**Computed formation energy, band gap and density across crystals of space group Fm-3m**

Listed are 13 crystals of space group Fm-3m together with their formation energy, band gap and density. The numbers come from calculations with revPBE, run in SIESTA. With revPBE, calculated band gaps usually come out too small compared with measurement. revPBE usually gives volumes slightly larger than measured, and so densities slightly too low.

| crystal | formation energy (eV/atom) | band gap (eV) | density (g/cm³) |
|---|---|---|---|
| Na2YAuBr6 | -1.4045 | 1.876 | 3.81 |
| Na2YAuCl6 | -1.6390 | 2.197 | 2.96 |
| TiSnPb2O6 | -1.7717 | 2.294 | 8.26 |
| HfSnPb2O6 | -1.8232 | 2.420 | 9.18 |
| Ba2TiPbO6 | -2.3230 | 0.800 | 6.89 |
| Ba2NbRuO6 | -2.4627 | 0.000 | 6.79 |
| Ba2TiSnO6 | -2.5426 | 2.268 | 6.28 |
| Ca2HfSnO6 | -2.5550 | 3.375 | 5.63 |
| Sr2TiSnO6 | -2.6567 | 2.733 | 5.44 |
| Sr2HfSnO6 | -2.6874 | 3.434 | 6.55 |
| Na2YAuF6 | -2.6973 | 1.134 | 3.73 |
| Sr2TiTaO6 | -2.9945 | 0.000 | 6.34 |
| Ba2HfTiO6 | -3.2018 | 2.321 | 7.00 |

Knowing the density of a crystal here tells you little about its band gap, because the two do not track each other in any clear way.